**Computed volume per atom and transverse speed of sound across crystals of space group P4/mmm**

The table lists volume per atom and transverse speed of sound for 9 crystals of space group P4/mmm. All values were obtained from MACE-MPA-0 calculations in MACE 0.3.16.

\begin{tabular}{lrr}
\hline
crystal & volume per atom (Å³) & transverse speed of sound (km/s) \\
\hline
ZnCoTe2 & 21.1 & 1.949 \\
Nb2FeRu & 15.3 & 2.141 \\
CuAgPt2 & 15.3 & 1.807 \\
Al2Co & 14.7 & 4.221 \\
BaHf2PbO6 & 14.6 & 3.154 \\
ReWO6 & 14.0 & 4.092 \\
RbKSb2O6 & 13.4 & 4.056 \\
LuInN2 & 13.0 & 3.510 \\
ZrVCN & 10.8 & 4.781 \\
\hline
\end{tabular}

Across the set, volume per atom spans 10.8 Å³ (ZrVCN) to 21.1 Å³ (ZnCoTe2). Where the volume per atom is larger, the transverse speed of sound is usually lower. Compared with LuInN2, Al2Co has a larger volume per atom (14.7 Å³ versus 13.0 Å³) and yet a higher transverse speed of sound (4.221 km/s versus 3.510 km/s).